**Calculated surface energy and mean nearest-neighbour distance of films that contain niobium**

Using SevenNet at the SevenNet-l3i5 level, we obtained the surface energy and mean nearest-neighbour distance of 9 films that contain niobium, as listed below.

```
crystal         crystal structure    film  surface energy (J/m²)  mean nearest-neighbour distance (Å)
TaNbW2Mo2(010)               Amm2   4.5 Å                  2.505                                 2.69
Ta2NbSi6(001)                C222  19.7 Å                  1.738                                 2.59
NbP(11-20)                WC type  11.5 Å                  2.112                                 2.52
HfNbC2(010)                  Pmmn   6.9 Å                  1.958                                 2.21
Ba2LaNbO6(010)               C2/m   9.2 Å                  0.990                                 2.18
NbC(001)                rock salt   9.0 Å                  1.548                                 2.17
Nb3VN4(11-20)               P-6m2   5.8 Å                  1.650                                 2.05
Sr2TiNbO6(100)               I4/m   5.6 Å                  0.769                                 2.02
TiNbO4(100)                 I-4m2   3.9 Å                  0.542                                 1.89
```

The mean nearest-neighbour distance ranges from 1.89 Å for TiNbO4(100) to 2.69 Å for TaNbW2Mo2(010). Across the table, surface energy and mean nearest-neighbour distance broadly rise together. Exceptions do occur. Nb3VN4(11-20) has a higher surface energy than Ba2LaNbO6(010) (1.650 J/m² against 0.990 J/m²), yet its mean nearest-neighbour distance is smaller (2.05 Å against 2.18 Å).